The following table holds calculated mean nearest-neighbour distance, minimum direct gap and formation energy for 14 crystals that contain tin. We run all calculations with r2SCAN+D3(BJ) in the unnamed plane-wave code.

| crystal | structure | mean nearest-neighbour distance (Å) | minimum direct gap (eV) | formation energy (eV/atom) |
|---|---|---|---|---|
| Zr3SnO8 | Pm-3m | 2.1923 | 1.07 | −3.1945 |
| Ti3SnO8 | Immm | 1.9581 | 2.22 | −2.9580 |
| Mg2SiSnO6 | R3 | 1.8717 | 4.55 | −2.6565 |
| Na2La2Sn3O10 | I4/mmm | 2.0803 | 2.62 | −2.3904 |
| MgSnO2 | P4mm | 2.0355 | 2.51 | −1.9200 |
| WSnO5 | I4mm | 1.8500 | 2.97 | −1.8459 |
| MgSn3O4 | Pmm2 | 2.0930 | 2.15 | −1.6627 |
| MgZnSn2O4 | P4/nmm | 2.0479 | 1.79 | −1.6419 |
| MgSn5O6 | Pmm2 | 2.1271 | 1.83 | −1.5755 |
| ZnSn3O4 | Pmm2 | 2.0962 | 1.95 | −1.3340 |
| ZrSnS4 | P-3m1 | 2.5662 | 1.95 | −1.2407 |
| TiSnS4 | P-6m2 | 2.5237 | 0.68 | −0.8205 |
| WSnS4 | P-6m2 | 2.4945 | 1.30 | −0.5283 |
| SnSeS | C2/m | 2.6202 | 1.40 | −0.5133 |

- The mean nearest-neighbour distance ranges from 1.8500 Å for WSnO5 to 2.6202 Å for SnSeS.
- Crystals with a larger mean nearest-neighbour distance mostly have a smaller minimum direct gap.
- One departure is seen for ZrSnS4, whose mean nearest-neighbour distance of 2.5662 Å is larger than the 2.1923 Å of Zr3SnO8, while its minimum direct gap of 1.95 eV is larger than the 1.07 eV of Zr3SnO8.
- The mean nearest-neighbour distance of Mg2SiSnO6 (1.8717 Å) is close to that of WSnO5 (1.8500 Å), while their minimum direct gaps differ clearly: 4.55 eV against 2.97 eV.